The table lists the minimum direct gaps of 10 crystals that contain silicon, calculated with PBEsol in FLEUR. The geometries came from an earlier relaxation with r2SCAN. No calculation was needed for the mean atomic mass, which followed from the formula.

| crystal | structure | minimum direct gap (eV) | mean atomic mass (u) |
|---|---|---|---|
| Si5Ge | P-6m2 | 0.8 | 35.5 |
| GaCuSiSe4 | I-4 | 1.4 | 68.2 |
| SiGe3O8 | R-3 | 1.8 | 31.2 |
| SiGe2SnO8 | Imm2 | 1.8 | 35.0 |
| Cd2SiGeO6 | R3 | 2.2 | 42.2 |
| Si3N4 | Fd-3m | 3.3 | 20.0 |
| ZnSiN2 | Pna2_1 | 3.6 | 30.4 |
| Ca2SiGeN4 | I-4 | 3.7 | 29.6 |
| SiC | wurtzite | 3.9 | 20.0 |
| MgSiO3 | R3c | 5.6 | 20.1 |

MgSiO3 had the largest minimum direct gap, at 5.6 eV, and Si5Ge the smallest, at 0.8 eV. Where the mean atomic mass was higher, the minimum direct gap was usually smaller. Against this, Ca2SiGeN4 had a higher mean atomic mass than Si3N4 (29.6 u and 20.0 u), while its minimum direct gap was larger (3.7 eV and 3.3 eV). The mean atomic mass hardly differed between Si3N4 (20.0 u) and MgSiO3 (20.1 u), while the minimum direct gap did: 3.3 eV against 5.6 eV.